Band gaps for a set of crystals of space group R-3m

The table below lists the calculated band gaps of 8 crystals of space group R-3m, obtained with GLLB-SC in GPAW 26.7.0. All geometries come from an earlier relaxation with rev-vdW-DF2. The mean atomic mass is not a calculated result: it follows directly from the formula.

| crystal | mean atomic mass (u) | band gap (eV) |
|---|---|---|
| CaCl2 | 36.99 | 9.019 |
| ZnCl2 | 45.43 | 6.730 |
| BaSnCl4 | 66.31 | 6.001 |
| Pb3P2O8 | 62.43 | 5.784 |
| CdSnF4 | 51.19 | 3.590 |
| GeI2 | 108.81 | 3.069 |
| Bi2TeSe2 | 140.70 | 1.247 |
| Sb2TeSe2 | 105.81 | 0.581 |

The band gap ranges from 0.581 eV for Sb2TeSe2 up to 9.019 eV for CaCl2. As a rule, though not without exceptions, a larger band gap goes with a lower mean atomic mass in this table. BaSnCl4 runs against this trend. Its band gap is larger than that of CdSnF4 (6.001 eV against 3.590 eV), yet its mean atomic mass is higher (66.31 u against 51.19 u). If only the 3 crystals that contain chlorine are taken, the mean band gap is 7.250 eV. Without them it is 2.854 eV.